Crystals that contain bromine: band gaps

This table covers 12 crystals that contain bromine. Its columns give the band gaps. The numbers come from LDA calculations run in Quantum ESPRESSO. Before these calculations, the structures were relaxed. The method used for that step was PBE+D3(BJ). The average atomic mass is given for reference. It follows from the formula of each crystal.

```
crystal     structure  band gap (eV)  mean atomic mass (u)
Sb2S2IBr       Pmn2_1          1.578                    86
CdPtBr6          R-3m          0.878                    98
ZrHfBr3Cl3       P31m          0.000                    77
GaCuBr2Cl2         Cm          0.564                    61
NbSbP2Br2       P-6m2          0.000                    73
YTaBr5Cl3          P1          1.303                    78
NbIBrO             C2          0.668                    79
ScVAs2Br2          Pm          0.558                    68
CrBr2          rutile          0.000                    71
TaFeP2Br2       P-6m2          0.000                    76
BiBrO          P4/nmm          2.038                   102
SbBr3            C2/m          2.075                    90
```

Now compare the band gap with the mean atomic mass. Crystals with a larger band gap mostly have a higher mean atomic mass as well. This is a tendency, not a strict rule. Here is one exception. The band gap of GaCuBr2Cl2 is 0.564 eV, and that of ZrHfBr3Cl3 is 0.000 eV. So GaCuBr2Cl2 has the larger band gap. But the mean atomic mass of GaCuBr2Cl2 is lower: 61 u, compared with 77 u for ZrHfBr3Cl3. Not every crystal here has been made. Some exist only on paper, and calculations of this kind cannot tell us which ones can be.